### Maximum shift of a host atom and outward shift of the neighbours of silicon vacancies

This table gives 13 silicon vacancies and their maximum shift of a host atom and outward shift of the neighbours. All values come from PBEsol calculations run in VASP.

| crystal | crystal structure | defect | max. shift of a host atom (Å) | mean outward shift of neighbours (Å) |
|---|---|---|---|---|
| Si7C | P-4m2 | Si vacancy (site 1 of 4), cell of 31 atoms | 0.40 | -0.32 |
| Si7Sn | P3m1 | Si vacancy (site 3 of 7), cell of 31 atoms | 0.36 | -0.22 |
| Si | diamond | Si vacancy, cell of 53 atoms | 0.18 | -0.18 |
| SrAl2Si2 | P-3m1 | Si vacancy, cell of 29 atoms | 0.17 | -0.06 |
| CoSi | P2_13 | Si vacancy, cell of 31 atoms | 0.08 | -0.02 |
| FePdSi4 | R-3m | Si vacancy (7-fold site), cell of 23 atoms | 0.22 | -0.02 |
| Ni3Si | P4/mmm | Si vacancy, +2% biaxial strain in the (001) plane, cell of 31 atoms | 0.08 | 0.01 |
| Si5GeSnC5 | Cm | Si vacancy (site 5 of 5), cell of 35 atoms | 1.79 | 0.03 |
| Ge2SiN4 | P2_1/m | Si vacancy, cell of 27 atoms | 0.22 | 0.06 |
| Si3Ge3N8 | Pm | Si vacancy (site 3 of 3), cell of 27 atoms | 0.21 | 0.08 |
| SiO2 | P4_2/mnm | Si vacancy, +1.5% biaxial strain in the (001) plane, cell of 23 atoms | 0.15 | 0.12 |
| MoSiC2 | R3m | Si vacancy, cell of 27 atoms | 0.31 | 0.28 |
| TiSiC2 | P3m1 | Si vacancy (site 3 of 4), cell of 47 atoms | 0.54 | 0.43 |

No clear link between the outward shift of the neighbours and the maximum shift of a host atom appears in these data. The 4 crystals that contain carbon have a mean maximum shift of a host atom of 0.76 Å. The others have a mean of 0.19 Å.